The values in the table were obtained from PBE calculations in CP2K 2026.2 and cover the minimum direct gap and effective electron mass of 17 crystals of space group Imm2. The calculations started from crystal structures that had been relaxed with PBEsol. The column for mean atomic mass was filled in from the formulas, not from the calculations.

<table>
<tr><th>crystal</th><th>minimum direct gap (eV)</th><th>mean atomic mass (u)</th><th>electron mass (mₑ)</th></tr>
<tr><td>AlIn2SbP2</td><td>0.349</td><td>73</td><td>0.06</td></tr>
<tr><td>AlGa4In2N7</td><td>0.855</td><td>45</td><td>0.13</td></tr>
<tr><td>SrSc2HfO6</td><td>3.916</td><td>45</td><td>1.39</td></tr>
<tr><td>Sn2Pb4Bi2O13</td><td>1.422</td><td>81</td><td>0.41</td></tr>
<tr><td>AlGaInP3</td><td>1.494</td><td>51</td><td>0.16</td></tr>
<tr><td>TiSiGeSnO8</td><td>1.899</td><td>33</td><td>1.35</td></tr>
<tr><td>SiGeSnPbO8</td><td>0.439</td><td>46</td><td>0.15</td></tr>
<tr><td>Al2In3P5</td><td>1.502</td><td>55</td><td>0.13</td></tr>
<tr><td>LaYAl2O6</td><td>4.189</td><td>38</td><td>0.73</td></tr>
<tr><td>CsTlP2S6</td><td>1.582</td><td>59</td><td>0.75</td></tr>
<tr><td>Zn2GeO3</td><td>0.933</td><td>42</td><td>0.64</td></tr>
<tr><td>AlGaInN3</td><td>1.206</td><td>42</td><td>0.16</td></tr>
<tr><td>Al2In5As6P</td><td>0.310</td><td>79</td><td>0.03</td></tr>
<tr><td>Si2Ge3Sn</td><td>0.643</td><td>65</td><td>0.26</td></tr>
<tr><td>Sn2Pb4P2O13</td><td>1.459</td><td>64</td><td>0.22</td></tr>
<tr><td>SrSc2TiO6</td><td>2.978</td><td>32</td><td>3.61</td></tr>
<tr><td>YScInN3</td><td>1.522</td><td>48</td><td>0.39</td></tr>
</table>

Across the table, the minimum direct gap was generally larger for crystals whose effective electron mass was larger. The tendency did not hold for Si2Ge3Sn and Al2In3P5. Although the effective electron mass of Si2Ge3Sn was larger (0.26 mₑ, compared with 0.13 mₑ), its minimum direct gap came out smaller (0.643 eV, compared with 1.502 eV). SrSc2TiO6 gave the largest effective electron mass of all the crystals listed (3.61 mₑ), and Al2In5As6P gave the smallest effective electron mass (0.03 mₑ). A mean effective electron mass of 1.80 mₑ was found for the 3 crystals that contain scandium, and one of 0.37 mₑ for all others.